Here we compare 11 crystals that contain nitrogen. We calculate their band gaps with G0W0@PBE, using VASP. PBEsol supplies the relaxed structures on which these calculations rest. The formula fixes the mean atomic mass, so no calculation enters it.

| crystal | structure | mean atomic mass (u) | band gap (eV) |
|---|---|---|---|
| BN | zinc blende | 12.4 | 5.989 |
| GaAl3N4 | Pm | 25.8 | 5.031 |
| AlGaB2N4 | P3m1 | 21.8 | 4.876 |
| ScAl3Ga2N6 | Cm | 29.1 | 4.434 |
| ScAl2InN4 | I-4 | 33.7 | 3.609 |
| ZrNF | P4/nmm | 41.4 | 3.205 |
| Al2GaInN4 | P-42m | 36.8 | 3.074 |
| Y3AlN4 | P3m1 | 43.7 | 2.421 |
| TiCdN2 | R-3m | 47.1 | 1.575 |
| Sc3GaN4 | P4/mmm | 32.6 | 1.122 |
| AlGaPN | Cm | 35.4 | 0.948 |

Of all entries, BN shows the largest band gap (5.989 eV), while AlGaPN shows the smallest band gap (0.948 eV). Crystals with a higher mean atomic mass mostly have a smaller band gap. Compare ZrNF and Sc3GaN4. The mean atomic mass of ZrNF is higher, 41.4 u against 32.6 u, but its band gap is larger: 3.205 eV against 1.122 eV.

Whether all of these crystals can be made remains open, since calculations of this kind do not settle it. Some exist only on paper.